**Crystals with the wurtzite structure: calculated estimated Vickers hardness, formation energy and lattice parameter c**

In the table, calculated values of the estimated Vickers hardness, formation energy and lattice parameter c are given for 14 crystals with the wurtzite structure. The calculations were performed with VASP at the PBE level.

```
crystal,estimated Vickers hardness (GPa),formation energy (eV/atom),c (Å)
BN,58,-1.1930,4.23
SiC,28,-0.2687,5.07
BP,25,-0.4139,5.30
AlN,18,-1.4130,5.02
GaN,16,-0.4670,5.24
BSb,13,0.3766,6.13
SiGe,8,0.0384,6.51
GaP,8,-0.4140,6.39
AlP,7,-0.6271,6.38
InP,5,-0.2292,6.90
GaSb,4,-0.1481,7.22
AlSb,4,-0.1594,7.23
InAs,4,-0.2334,7.18
InSb,3,-0.1138,7.70
```

The highest formation energy in the table is found for BSb (0.3766 eV/atom), and the lowest for AlN (-1.4130 eV/atom). The lattice parameter c and the formation energy are found to rise together in most cases. InAs goes against this: its lattice parameter c is larger than that of BSb (7.18 Å against 6.13 Å), yet its formation energy is lower (-0.2334 eV/atom against 0.3766 eV/atom).